Density of states near the Fermi level, mean nearest-neighbour distance and surface energy of selected films with (11-20) faces

Below, 10 films with (11-20) faces with their density of states near the Fermi level, mean nearest-neighbour distance and surface energy, each value calculated at the LDA level in CP2K.

| crystal | crystal structure | film | DOS within 0.2 eV of the Fermi level (states/eV per atom) | mean nearest-neighbour distance (Å) | surface energy (J/m²) |
|---|---|---|---|---|---|
| SnC(11-20) | R-3m | 7.1 Å | 0.2 | 1.787 | 0.78 |
| Al2CS(11-20) | R3m | 8.5 Å | 0.2 | 1.941 | 1.30 |
| TiNiSi4(11-20) | R-3m | 9.1 Å | 0.4 | 2.304 | 1.77 |
| MoC(11-20) | WC type | 7.3 Å | 0.4 | 2.095 | 4.02 |
| Ti2CO(11-20) | R-3m | 7.5 Å | 0.5 | 2.019 | 3.20 |
| Ni2AsP(11-20) | P-6m2 | 3.5 Å | 0.5 | 2.202 | 1.02 |
| AlNi(11-20) | R-3m | 8.1 Å | 0.6 | 2.394 | 2.09 |
| ZnCoAsBr(11-20) | R3m | 3.5 Å | 0.6 | 2.325 | 0.55 |
| La2Ni2I(11-20) | P-6m2 | 8.1 Å | 1.1 | 2.690 | 1.14 |
| Zr(11-20) | hcp | 11.1 Å | 1.2 | 3.003 | 1.93 |

The 4 crystals that contain carbon have a mean density of states near the Fermi level of 0.3 states/eV per atom, the rest a mean of 0.7 states/eV per atom. There is a positive tendency between mean nearest-neighbour distance and density of states near the Fermi level. Where the mean nearest-neighbour distance is larger, the density of states near the Fermi level is mostly higher too. Compare TiNiSi4(11-20) with Ti2CO(11-20): mean nearest-neighbour distance 2.304 Å against 2.019 Å, so TiNiSi4(11-20) has the larger mean nearest-neighbour distance. Its density of states near the Fermi level, 0.4 states/eV per atom, is still lower than the 0.5 states/eV per atom of Ti2CO(11-20).